# A table of surface energy and mean nearest-neighbour distance for films with (11-20) faces that contain carbon

The following table collects surface energy and mean nearest-neighbour distance for 15 films with (11-20) faces that contain carbon. These are calculated values, obtained with PET-OMAD-S using UPET 0.3.1.

```
crystal	crystal structure	film	surface energy (J/m²)	mean nearest-neighbour distance (Å)
LiBC(11-20)	P6_3/mmc	6.9 Å	2.99	1.728
VGaC2(11-20)	P3m1	6.7 Å	1.34	1.864
ZrSiC2(11-20)	R3m	5.0 Å	1.58	1.927
Si2GeC(11-20)	P3m1	5.1 Å	0.74	1.994
TiWC(11-20)	P3m1	7.5 Å	3.57	2.055
NbMo2CN2(11-20)	P3m1	5.8 Å	2.69	2.057
Ge3C(11-20)	P3m1	7.1 Å	0.55	2.073
Ti4C3N(11-20)	R-3m	4.5 Å	3.90	2.076
V2SiC(11-20)	R-3m	5.7 Å	2.74	2.086
V3Al2WC2(11-20)	P3m1	4.4 Å	2.93	2.129
ZrHfCN(11-20)	R3m	8.1 Å	3.25	2.174
SiGe6C(11-20)	P3m1	9.5 Å	0.79	2.243
Ti4HgPbC2(11-20)	P-6m2	6.3 Å	2.08	2.248
Ti2InC(11-20)	P6_3/mmc	4.7 Å	2.32	2.255
In2CN(11-20)	R-3m	5.0 Å	1.33	2.279
```

Knowing the surface energy of a crystal here tells us little about its mean nearest-neighbour distance. The 3 crystals that contain germanium have a mean surface energy of 0.69 J/m², while the others average 2.56 J/m².